**Crystals that contain carbon: minimum direct gaps**

For 8 crystals that contain carbon we computed the minimum direct gaps with HSE06 in PySCF, and the results are collected in the table. Before these calculations, the structures had already been relaxed with PBE. The mean atomic mass is included for reference and is simply worked out from the formula of each crystal.

| crystal | structure | minimum direct gap (eV) | mean atomic mass (u) |
|---|---|---|---|
| SiSnC2 | P-4m2 | 2.730 | 42.70 |
| TiC | zinc blende | 1.102 | 29.94 |
| In2CS | P3m1 | 0.260 | 68.43 |
| Al2CS | P3m1 | 3.337 | 24.51 |
| SiC | zinc blende | 5.835 | 20.05 |
| SiC7 | P-43m | 4.427 | 14.02 |
| LiGaC | P6_3/mmc | 2.208 | 29.56 |
| Si7C | P-4m2 | 0.443 | 26.08 |

Among these crystals, In2CS has the smallest minimum direct gap, 0.260 eV, while SiC has the largest minimum direct gap, 5.835 eV. Most crystals with a larger minimum direct gap show a lower mean atomic mass, but this holds as a tendency rather than a rule. The tendency does not hold for SiSnC2 and Si7C. The minimum direct gap of SiSnC2 is larger, 2.730 eV compared with 0.443 eV, but its mean atomic mass, 42.70 u, is higher than that of Si7C, 26.08 u.